Table of volume per atom and density for crystals of space group P1 that contain phosphorus

For 14 crystals of space group P1 that contain phosphorus we computed the volume per atom and density at the PBE level in VASP. The results are given in the following table. Unlike the other columns, the mean atomic mass is simply worked out from the formula.

```
crystal	volume per atom (Å³)	mean atomic mass (u)	density (g/cm³)
P4C	22.4	27.18	2.019
Be2SbP3	17.9	38.78	3.590
Al3BP2	16.9	25.62	2.519
Ga4AsP3	21.6	55.84	4.299
Ga2InP3	22.7	57.86	4.240
AlGa2InB4P8	16.7	35.77	3.550
Mg3Ga2GeSn2P8	23.8	48.14	3.355
Ba2ZnP2	29.3	80.40	4.556
AlGa2P3	20.9	43.23	3.434
Ga6In3BP10	21.3	54.17	4.231
Al2GaP3	20.9	36.10	2.874
B3P2	11.3	18.88	2.771
Al4B3P	12.4	21.42	2.863
GaIn2P3	24.5	65.38	4.426
```

The volume per atom is largest for Ba2ZnP2 (29.3 Å³) and smallest for B3P2 (11.3 Å³). Crystals with a larger volume per atom tend to have a higher mean atomic mass as well, though not in every case. One exception is P4C compared with AlGa2P3: P4C has the larger volume per atom of the two (22.4 Å³ against 20.9 Å³), yet its mean atomic mass is lower (27.18 u against 43.23 u). Likewise, Mg3Ga2GeSn2P8 has a larger volume per atom than Ga4AsP3 (23.8 Å³ vs. 21.6 Å³) but a mean atomic mass that is lower (48.14 u vs. 55.84 u).